The table below lists surface energy, mean nearest-neighbour distance, maximum atomic spin moment and work function for 9 films with (11-20) faces. All values were calculated with PBEsol in Quantum ESPRESSO.

| crystal | crystal structure | film | surface energy (J/m²) | mean nearest-neighbour distance (Å) | max. spin moment of an atom (μB) | work function (eV) |
|---|---|---|---|---|---|---|
| Co3Si2(11-20) | P-6m2 | 5.6 Å | 2.2 | 2.2790 | 0.8 | 5.078 |
| CoCuPt(11-20) | P3m1 | 5.3 Å | 2.2 | 2.4061 | 2.0 | 4.792 |
| NiCu(11-20) | WC type | 8.6 Å | 2.4 | 2.3953 | 0.5 | 4.659 |
| CoNi(11-20) | WC type | 3.7 Å | 2.9 | 2.3210 | 2.0 | 4.658 |
| Ni(11-20) | hcp | 4.9 Å | 2.7 | 2.3708 | 0.8 | 4.551 |
| FePd(11-20) | R-3m | 9.3 Å | 2.0 | 2.5432 | 3.0 | 4.471 |
| CrTe(11-20) | NiAs type | 6.1 Å | 0.7 | 2.6953 | 3.4 | 4.310 |
| MnBi(11-20) | NiAs type | 4.2 Å | 0.8 | 2.7170 | 3.5 | 4.223 |
| Sc2V(11-20) | P-6m2 | 7.0 Å | 1.6 | 2.7610 | 2.1 | 3.823 |

The maximum atomic spin moment ranges from 0.5 μB for NiCu(11-20) to 3.5 μB for MnBi(11-20). Crystals with a higher surface energy tend to have a smaller maximum atomic spin moment. An exception appears for CoNi(11-20) and Co3Si2(11-20), where CoNi(11-20) has the higher surface energy (2.9 J/m² against 2.2 J/m²) but a larger maximum atomic spin moment (2.0 μB against 0.8 μB).